Table of lattice parameter a and density for crystals of space group P4/m

For 13 crystals of space group P4/m I ran r2SCAN calculations in VASP to get the lattice parameter a and density. The values are in the table.

```
crystal     a (Å)  density (g/cm³)
Li2BiSbO6   5.462              6.1
Ga4InAg3S8  7.468              4.8
HfTi5Si4    6.777              5.6
LuYB4C4     5.321              5.9
Hf5NbB4     6.414             12.0
Ni4CuSn5    7.227              9.0
Ga4In3AgS8  7.787              4.5
HfTi5Sn4    7.390              7.5
HfTi5Ga4    7.135              6.9
In5Ni4Cu    7.004              9.4
Hf5TiSi4    6.899             10.0
Li2BiAsO6   5.261              6.0
LaYB4C4     5.372              4.8
```

I get the smallest lattice parameter a for Li2BiAsO6 (5.261 Å) and the largest lattice parameter a for Ga4In3AgS8 (7.787 Å). There is no clear trend linking the density to the lattice parameter a across these rows. Mean lattice parameter a: 7.463 Å over the 3 crystals that contain gallium, 6.313 Å over all others.